Calculated values of median optical transition energy, onset of strong absorption and refractive index at 193 nm for 10 crystals that contain scandium follow. Method: r2SCAN (shifted to the HSE06 gap). Program: VASP. Unlike the other columns, the mean atomic mass follows directly from the formula.

```
crystal            median optical transition energy (eV)  onset of absorption above 10 per μm (eV)  mean atomic mass (u)  refractive index at 193 nm
Sc2TaNbO8 (P2)                                     9.245                                     5.593                  41.0                        2.99
YScC3N6 (Cm)                                       7.835                                     4.288                  23.1                        2.19
ScAgO2 (R-3m)                                      7.198                                     4.230                  46.2                        2.05
Sc2AlAg3O6 (C2/m)                                  6.869                                     4.132                  44.7                        1.90
ScAl2Ag3O6 (C2/m)                                  6.630                                     4.131                  43.2                        1.77
ScInC3N6 (Cm)                                      7.496                                     3.695                  25.4                        1.85
Sc2In2N3F3 (C2)                                    6.965                                     3.682                  41.9                        1.99
ScTaSn2O6 (Fm-3m)                                  6.243                                     3.320                  55.9                        2.40
Sc2In2P3F3 (C2)                                    4.258                                     2.191                  46.9                        1.42
Sc2In2As3F3 (C2)                                   3.518                                     1.847                  60.1                        1.35
```

Sc2TaNbO8 has the highest refractive index at 193 nm in the table (2.99), and Sc2In2As3F3 has the lowest refractive index at 193 nm (1.35). A higher median optical transition energy mostly goes with a higher refractive index at 193 nm in this table.

ScInC3N6 runs against this: its median optical transition energy is higher than that of ScTaSn2O6 (7.496 eV against 6.243 eV), yet its refractive index at 193 nm is lower (1.85 against 2.40). The mean refractive index at 193 nm is 1.59 among the 3 crystals that contain fluorine and 2.16 among the others. Along Sc2In2N3F3 1.99, Sc2In2P3F3 1.42, Sc2In2As3F3 1.35, one element moves down its group and the refractive index at 193 nm drops each time.